**Table of formation energy, minimum optical phonon frequency and maximum zone-centre phonon frequency without LO shift for crystals that contain arsenic**

For 7 crystals that contain arsenic, the table gives the formation energy, minimum optical phonon frequency and maximum zone-centre phonon frequency without LO shift as calculated with r2SCAN+D3(BJ) in VASP 6.6.1.

\begin{tabular}{lrrrr}
\hline
crystal & structure & formation energy (eV/atom) & min. optical phonon at Γ (cm⁻¹) & max. phonon at Γ, no LO shift (cm⁻¹) \\
\hline
As2Se3 & C2/m & -0.12 & 45.3 & 252.9 \\
Mg2AsCl & P3m1 & -1.23 & 79.3 & 353.5 \\
Al3Sb2As & I-4m2 & -0.31 & 64.2 & 360.9 \\
As3PTe6 & Pm & 0.06 & 42.9 & 265.2 \\
Al4As3P & P-43m & -0.63 & 108.2 & 407.9 \\
As3PS6 & Pm & -0.14 & 42.8 & 445.4 \\
MgGeAs2 & Pna2\_1 & -0.35 & 56.1 & 304.4 \\
\hline
\end{tabular}

Of the crystals in the table, As3PTe6 has the highest formation energy, 0.06 eV/atom, and Mg2AsCl the lowest formation energy, -1.23 eV/atom. The formation energy and the minimum optical phonon frequency mostly move in opposite directions: crystals with a higher formation energy usually show a lower minimum optical phonon frequency. Compare As2Se3 and As3PS6: the first has the higher formation energy, -0.12 eV/atom against -0.14 eV/atom, but its minimum optical phonon frequency is higher, 45.3 cm⁻¹ against 42.8 cm⁻¹.